Calculations with SevenNet-0, carried out in SevenNet 0.13.0, yielded the volume per atom and density of the 10 crystals of space group Pmmm shown in the table. The mean atomic mass listed in the table is obtained from the formula alone.

```
crystal      volume per atom (Å³)  density (g/cm³)  mean atomic mass (u)
CoPd3Si8                     15.5             5.39                  50.2
Re7W                         15.2            20.36                 185.9
TaCoRhRu                     14.0            13.14                 111.0
MnNiPdPt                     13.7            12.58                 103.8
ZrHfO4                       13.0             7.09                  55.6
Fe2CoNi3Pt2                  12.5            12.28                  92.1
ZrHfSiSnO8                   11.7             6.44                  45.4
MnFeCo5Pt                    11.6            10.75                  75.1
HfTi3O8                      11.2             5.55                  37.5
Ti2NbVO8                     11.1             4.57                  30.6
```

Values of volume per atom extend from 11.1 Å³, calculated for Ti2NbVO8, up to 15.5 Å³, calculated for CoPd3Si8. Crystals with a higher mean atomic mass tend to have a larger volume per atom as well. The tendency is not followed by MnNiPdPt and CoPd3Si8. Although the mean atomic mass of MnNiPdPt is higher (103.8 u against 50.2 u), its volume per atom is smaller than that of CoPd3Si8 (13.7 Å³ against 15.5 Å³).